## Crystals of space group F222: density, volume per atom and lattice parameter b

The table below gives the density, volume per atom and lattice parameter b of 10 crystals of space group F222. I calculated all values with PBEsol in CP2K.

| crystal | density (g/cm³) | volume per atom (Å³) | b (Å) |
|---|---|---|---|
| ZrSiO4 | 2.67 | 18.999 | 10.7706 |
| ZrTiSi2Ge2 | 5.82 | 16.201 | 8.6364 |
| TiNbSi2Ge2 | 6.22 | 15.227 | 8.4947 |
| TiNbSi4 | 4.91 | 14.261 | 8.2948 |
| TiSiO4 | 2.32 | 16.667 | 10.2115 |
| TiTaSi2Ge2 | 7.85 | 15.173 | 8.4834 |
| TiTaSi4 | 6.64 | 14.209 | 8.2736 |
| HfTiSi2Ge2 | 7.41 | 15.976 | 8.5984 |
| SnSiO4 | 3.35 | 17.406 | 10.0492 |
| HfSiO4 | 4.06 | 18.443 | 10.6393 |

Crystals with a larger lattice parameter b mostly have a larger volume per atom as well. The tendency does not hold for TiSiO4 and SnSiO4. The lattice parameter b is 10.2115 Å for TiSiO4 and 10.0492 Å for SnSiO4, so it is larger for TiSiO4, whereas the volume per atom of TiSiO4 (16.667 Å³) is smaller than that of SnSiO4 (17.406 Å³). Averaged over the 7 crystals that contain titanium, the volume per atom is 15.388 Å³. For the rest of the table, the mean is 18.283 Å³.

Calculations of this kind do not show whether all of these crystals can be made, and some of them exist only on paper.